# Point defects in crystals that contain silicon: substitution energy, distance to the site's neighbours and change in volume per atom

We list 6 point defects in crystals that contain silicon in the table below. Each row shows the substitution energy, distance to the site's neighbours and change in volume per atom of one crystal. These values were computed with r2SCAN+D3(BJ) in VASP 6.6.1.

```
crystal  crystal structure                      defect  substitution energy (eV)  mean distance to neighbours (Å)  change in volume (%)
SiS2             CdI2 type   V-doped, cell of 27 atoms                    -0.417                            2.364                 0.385
SiSn7                P-43m  Sb-doped, cell of 32 atoms                    -0.095                            2.904                 2.465
HfSiTe              P4/nmm   I-doped, cell of 24 atoms                    -0.036                            2.990                 1.390
GeSiC2               P-6m2  Al-doped, cell of 36 atoms                     0.400                            1.892                -1.042
InSiTe3              P-31m  Sn-doped, cell of 30 atoms                     0.651                            3.070                 0.203
CrSiTe3                R-3   B-doped, cell of 30 atoms                     0.804                            2.188                -4.011
```

In most cases, the crystal with the larger change in volume per atom has the lower substitution energy. Sb-doped SiSn7 and V-doped SiS2 form an exception. Sb-doped SiSn7 has the larger change in volume per atom of the two, with 2.465 % against 0.385 %. Its substitution energy, however, is higher, with -0.095 eV against -0.417 eV. The largest change in volume per atom belongs to Sb-doped SiSn7. The smallest change in volume per atom belongs to B-doped CrSiTe3.

All defects here carry no charge. The energies refer to exchanging atoms with the pure elements.